Lattice parameters c of crystals of space group Pmc2_1 that contain nitrogen

The lattice parameters c shown here were obtained from PBEsol calculations in VASP for 10 crystals of space group Pmc2_1 that contain nitrogen. No calculation was needed for the mean atomic mass, as it was obtained from the formula of each crystal.

```
crystal,mean atomic mass (u),c (Å)
AlSbN2,44,5.035
Ga2AsN,57,5.859
ScInN2,47,5.476
ScGaN2,36,5.111
ScAlN2,25,4.513
WMoN2,77,5.672
AlBAsN,32,5.053
ScBN2,21,4.520
AlCoNO,29,5.008
SrTaNO2,63,5.744
```

The lattice parameter c ranged from 4.513 Å for ScAlN2 to 5.859 Å for Ga2AsN. I found that a larger lattice parameter c usually went together with a higher mean atomic mass. The trend was broken by Ga2AsN and WMoN2: although the lattice parameter c of Ga2AsN (5.859 Å) was larger than that of WMoN2 (5.672 Å), its mean atomic mass (57 u) was lower than that of WMoN2 (77 u). Going down the group in the series ScBN2 4.520 Å, ScAlN2 4.513 Å, ScGaN2 5.111 Å, ScInN2 5.476 Å, the lattice parameter c neither rose nor fell all the way.

Calculations like these said nothing about whether the crystals can all be made. Some of them have never been more than paper structures.